Computed values for crystals that contain calcium: densities of states near the Fermi level

I calculated the densities of states near the Fermi level of 13 crystals that contain calcium with PBE, using FLEUR, and put the results in the table below. I didn't compute the mean atomic mass. It is simply worked out from the formula.

| crystal | structure | DOS within 0.2 eV of the Fermi level (states/eV per atom) | mean atomic mass (u) |
|---|---|---|---|
| CaRh2 | cubic Laves | 1.09 | 82 |
| CaNi3C | Pm-3m | 0.98 | 46 |
| SrCaRe2Bi4 | P4mm | 0.74 | 167 |
| CaIrO3 | Cmcm | 0.64 | 56 |
| CaPd2Si2 | I4/mmm | 0.53 | 62 |
| CaOsSeO2 | P4/mmm | 0.43 | 68 |
| CaCd2Ag4Sn | R-3m | 0.37 | 102 |
| Ca2N | R-3m | 0.30 | 31 |
| CaLaTi2O6 | Fm-3m | 0.27 | 37 |
| BaCaAl8 | Cmmm | 0.26 | 39 |
| Ca2TiNbO6 | P4/mmm | 0.20 | 32 |
| Ca2Hg2SbAs | P4mm | 0.18 | 113 |
| Ca2ZnBi2 | Ibam | 0.10 | 113 |

For these entries the density of states near the Fermi level and the mean atomic mass look unrelated, at least without a clear trend one way or the other.